Point defects in crystals that contain tin: change in volume per atom and distance to the site's neighbours

For 9 point defects in crystals that contain tin, change in volume per atom and distance to the site's neighbours were calculated with rev-vdW-DF2 in VASP and are tabulated below.

```
crystal,crystal structure,defect,change in volume (%),mean distance to neighbours (Å)
VSnSe4,P2/m,25% Br,5.31,2.88
CuSnO2,P4mm,25% Ga,0.96,1.93
ZrSnSe3S,P3m1,"Sb-doped, cell of 24 atoms",0.40,2.76
GeSnTeSe,Pmn2_1,"25% Bi, −3% biaxial strain in the (010) plane",-0.92,2.98
Sn2Sb2Te5,R3m,12.5% Mg,-1.37,2.99
Sn,diamond,3.12% Al,-1.44,2.71
GeSnSb4Te8,R-3m,4.17% As,-1.93,2.88
PtSnSe4,P-3m1,"Al-doped, cell of 24 atoms",-3.41,2.61
SnO,P4/nmm,12.5% Sb,-3.97,2.13
```

The distance to the site's neighbours appears unrelated to the change in volume per atom within this set. Extremes of change in volume per atom: VSnSe4 with 25% Br at 5.31 % and SnO with 12.5% Sb at −3.97 %.